# Computed values of net spin moment per atom and degree of spin polarisation near the Fermi level for crystals that contain calcium

For 12 crystals that contain calcium, the table gives the net spin moment per atom and degree of spin polarisation near the Fermi level as calculated with PBE in FLEUR. The structures entering these calculations are those obtained earlier by relaxation with PBEsol.

| crystal | structure | net moment per atom (μB) | degree of spin polarisation (%) |
|---|---|---|---|
| CaTaFe4 | F-43m | 0.97 | 17.47 |
| CaHfFe4 | F-43m | 0.92 | 22.27 |
| CaZrFe4 | F-43m | 0.92 | 15.90 |
| CaScFe4 | F-43m | 0.91 | 21.75 |
| CaMnSi | P4/nmm | 0.61 | 4.95 |
| Ca3Ce3Sn2 | Pmmm | 0.50 | 52.57 |
| Ca2FeCuO4 | P4/mmm | 0.37 | 53.46 |
| CaNi5 | P6/mmm | 0.34 | 41.26 |
| CaRuO3 | cubic perovskite | 0.34 | 1.58 |
| CaLu2CrO6 | R-3 | 0.20 | 100.00 |
| CaLa2CrO6 | R-3 | 0.20 | 100.00 |
| CaY2CrO6 | R-3 | 0.20 | 100.00 |

The net spin moment per atom and the degree of spin polarisation near the Fermi level mostly move in opposite directions: crystals with a larger net spin moment per atom usually show a lower degree of spin polarisation near the Fermi level. Compare CaHfFe4 and CaRuO3: the first has the larger net spin moment per atom, 0.92 μB against 0.34 μB, but its degree of spin polarisation near the Fermi level is higher, 22.27 % against 1.58 %.